Using VASP with LDA+U, the lattice parameter a and minimum direct gap of 6 crystals of space group P4/mmm were calculated, and they are listed in the following table. The column for mean atomic mass follows from the formula of each crystal and does not depend on the calculations.

| crystal | a (Å) | mean atomic mass (u) | minimum direct gap (eV) |
|---|---|---|---|
| BaSrTi2O6 | 3.9267 | 42 | 2.36 |
| BaSrZr2O6 | 4.1274 | 50 | 3.43 |
| BaTi2PbO6 | 3.9490 | 54 | 2.39 |
| BaZr2PbO6 | 4.1382 | 62 | 3.51 |
| BaSrHf2O6 | 4.0900 | 68 | 3.78 |
| BaSn2PbO6 | 4.0719 | 68 | 2.10 |

Crystals with a larger minimum direct gap mostly have a larger lattice parameter a as well. An exception is BaSrTi2O6, whose minimum direct gap of 2.36 eV is larger than that of BaSn2PbO6 (2.10 eV), while its lattice parameter a, 3.9267 Å, is smaller than that of BaSn2PbO6, 4.0719 Å.

The minimum direct gap of BaSrHf2O6, 3.78 eV, is the largest value in the table, and that of BaSn2PbO6, 2.10 eV, is the smallest. Each step down the group in the series BaSrTi2O6 2.36 eV, BaSrZr2O6 3.43 eV, BaSrHf2O6 3.78 eV leads to a higher minimum direct gap.